For 10 crystals of space group P2_1/m that contain tellurium, the lattice parameter b and mean nearest-neighbour distance were obtained from PBE+D3(BJ) calculations carried out with GPAW, and the results are collected in the following table.

```
crystal    b (Å)  mean nearest-neighbour distance (Å)
SbAsTe2Se   4.06                               2.8372
HfTeS2      3.71                               2.5795
W2TeSe3     3.33                               2.5650
Hf2TeSe3    3.76                               2.6969
MoTeSe      3.28                               2.5993
InSbTe2Se   4.16                               2.8670
MoTe2       3.46                               2.7217
WMoTe4      3.47                               2.7317
BiSbTe2Se   4.24                               2.9845
NbWTe4      3.48                               2.7611
```

As a rule, those crystals whose lattice parameter b is larger also have a mean nearest-neighbour distance that is larger. Not every pair follows the trend. HfTeS2, whose lattice parameter b is larger than that of MoTe2 (3.71 Å versus 3.46 Å), has a mean nearest-neighbour distance of 2.5795 Å, which is smaller than the 2.7217 Å found for MoTe2. Similarly, whereas Hf2TeSe3 has a larger lattice parameter b than WMoTe4 (3.76 Å and 3.47 Å respectively), the mean nearest-neighbour distance of Hf2TeSe3 is smaller than that of WMoTe4, with values of 2.6969 Å and 2.7317 Å.